## Point defects in crystals that contain nitrogen: maximum atomic spin moment and gap between filled and empty levels

Below are the maximum atomic spin moment and gap between filled and empty levels of 7 point defects in crystals that contain nitrogen. The calculations used optB86b-vdW as implemented in VASP. Before the calculations, each structure was relaxed using PBE.

| crystal | crystal structure | defect | max. spin moment of an atom (μB) | gap between filled and empty levels (eV) |
|---|---|---|---|---|
| Si3N4 | P6_3/m | Se-doped, cell of 28 atoms | 0.040 | 0.000 |
| Al2InN3 | Cmc2_1 | 16.7% C | 0.282 | 0.000 |
| SiGe5N8 | Pm | Ge vacancy (site 4 of 5), cell of 41 atoms | 0.665 | 0.000 |
| Ge3N4 | I-43d | Ge vacancy, cell of 27 atoms | 0.480 | 0.040 |
| ScIn2N3 | Cmc2_1 | In vacancy (site 1 of 2), cell of 23 atoms | 0.517 | 0.041 |
| Si2GeN4 | P2_1/m | 6.25% C | 0.347 | 0.339 |
| Si3Ge3N8 | P-6 | C-doped, cell of 28 atoms | 0.361 | 0.468 |

The maximum atomic spin moment ranges from 0.040 μB for Se-doped Si3N4 to 0.665 μB for the Ge vacancy in SiGe5N8. No clear trend links the maximum atomic spin moment to the gap between filled and empty levels across these crystals. The mean maximum atomic spin moment is 0.463 μB among the 4 crystals that contain germanium and 0.280 μB among the rest.